Results for crystals that contain nitrogen: elastic constant C13, volume per atom and density

For 7 crystals that contain nitrogen, the elastic constant C13, volume per atom and density were calculated with PBEsol+D3(BJ), using SIESTA. The results are given in the table below.

```
crystal	structure	C13 (GPa)	volume per atom (Å³)	density (g/cm³)
GaN	wurtzite	92.7	11.316	6.144
InAlN2	P3m1	98.0	12.801	5.507
MgSnN2	P3m1	73.8	14.087	5.040
MgGeN2	R3m	59.7	11.976	4.331
MgGeN2	P3m1	67.5	11.980	4.330
Ca2ZnN2	I4/mmm	48.8	15.082	3.822
Al3P2N	P3m1	60.8	16.647	2.608
```

On the whole, a higher density goes together with a higher elastic constant C13 in this table. One exception concerns GaN and InAlN2. The density is higher for GaN (6.144 g/cm³) than for InAlN2 (5.507 g/cm³), while the elastic constant C13 of GaN, at 92.7 GPa, is lower than that of InAlN2, at 98.0 GPa.